## Crystals that contain antimony and their elastic constant C33 and minimum optical phonon frequency

The table lists the elastic constant C33 and minimum optical phonon frequency of 9 crystals that contain antimony, as calculated with PET-OMAD-S in UPET 0.3.1.

| crystal | C33 (GPa) | min. optical phonon at Γ (cm⁻¹) |
|---|---|---|
| In2Bi3Sb (P-6m2) | 70 | 39.4 |
| Ca2SbI (R-3m) | 39 | 48.9 |
| Al7SbAs6 (R3m) | 127 | 35.3 |
| Ga2BSb3 (P3m1) | 126 | 38.9 |
| AlIn3Sb4 (P-4m2) | 63 | 39.5 |
| Al4SbAs3 (P3m1) | 126 | 46.0 |
| Ga2In5SbAs6 (R3m) | 101 | 23.7 |
| GaIn3Sb4 (P3m1) | 85 | 28.3 |
| AlGa2Sb4As (P-4m2) | 50 | 20.5 |

No consistent connection is found here between elastic constant C33 and minimum optical phonon frequency. Crystals that contain gallium, 4 in number, average 27.9 cm⁻¹ in minimum optical phonon frequency, while the remaining crystals average 41.8 cm⁻¹.